# Calculation record: density of states near the Fermi level, surface energy and mean nearest-neighbour distance of films with (0001) faces

The following table holds the density of states near the Fermi level, surface energy and mean nearest-neighbour distance of 7 films with (0001) faces. The values come from calculations in VASP 6.6.1 with PBEsol.

| crystal | crystal structure | film | DOS within 0.2 eV of the Fermi level (states/eV per atom) | surface energy (J/m²) | mean nearest-neighbour distance (Å) |
|---|---|---|---|---|---|
| Ru3Re(0001) | P6_3/mmc | 8.6 Å | 1.197 | 3.151 | 2.5494 |
| Rh(0001) | hcp | 6.5 Å | 2.044 | 2.417 | 2.6423 |
| Zr(0001) | P6/mmm | 14.5 Å | 1.101 | 2.188 | 2.9503 |
| Ni3S2(0001) | R32 | 14.0 Å | 0.719 | 1.555 | 2.1990 |
| Ag(0001) | hcp | 21.1 Å | 0.307 | 0.990 | 2.8609 |
| YAl3(0001) | P6_3/mmc | 9.1 Å | 0.684 | 1.387 | 2.8344 |
| NbSi2(0001) | P6_222 | 8.8 Å | 0.762 | 2.501 | 2.5630 |

In most cases, a higher surface energy goes with a higher density of states near the Fermi level. The tendency does not hold for Ru3Re(0001) compared with Rh(0001). Although the surface energy of Ru3Re(0001) is higher, at 3.151 J/m² against 2.417 J/m², its density of states near the Fermi level of 1.197 states/eV per atom is lower than the 2.044 states/eV per atom of Rh(0001). In the table, the density of states near the Fermi level of Rh(0001) (2.044 states/eV per atom) is the highest, and that of Ag(0001) (0.307 states/eV per atom) the lowest.